Films with (001) faces and their calculated ionisation energy, minimum direct gap and electron affinity

This table gathers calculated values of the ionisation energy, minimum direct gap and electron affinity for 11 films with (001) faces. All of them come from PBE0@PBE calculations run in GPAW. A prior relaxation with PBE provided the crystal structures on which these calculations are based.

| crystal | crystal structure | film | ionisation energy (eV) | minimum direct gap (eV) | electron affinity (eV) |
|---|---|---|---|---|---|
| KF(001) | rock salt | 13.5 Å | 8.18 | 7.8 | 0.4 |
| K3BrCl2(001) | Immm | 20.7 Å | 7.06 | 6.2 | 0.9 |
| NaLuO2(001) | I4_1/amd | 5.0 Å | 6.32 | 5.1 | 1.2 |
| TlBr(001) | rock salt | 6.8 Å | 6.54 | 4.6 | 1.9 |
| MgF2(001) | Pa-3 | 7.5 Å | 10.41 | 8.4 | 2.0 |
| YNbO4(001) | P2/c | 5.3 Å | 8.87 | 6.7 | 2.2 |
| TlCl(001) | rock salt | 16.3 Å | 6.52 | 4.3 | 2.2 |
| SrI2(001) | Pnma | 12.8 Å | 7.91 | 5.1 | 2.9 |
| Si(001) | Cmcm | 6.4 Å, H-capped | 5.23 | 2.0 | 3.2 |
| CdSe2(001) | Pa-3 | 6.7 Å | 5.95 | 2.6 | 3.7 |
| SnS2(001) | Fd-3m | 13.2 Å | 7.03 | 2.4 | 4.6 |

In general, a larger minimum direct gap goes along with a smaller electron affinity in these crystals, with some exceptions. The comparison between MgF2(001) and K3BrCl2(001) departs from this pattern, since MgF2(001) has the larger minimum direct gap, 8.4 eV against 6.2 eV, while its electron affinity is larger, 2.0 eV against 0.9 eV. Among all entries, SnS2(001) shows the largest electron affinity and KF(001) the smallest electron affinity, with values of 4.6 eV and 0.4 eV respectively.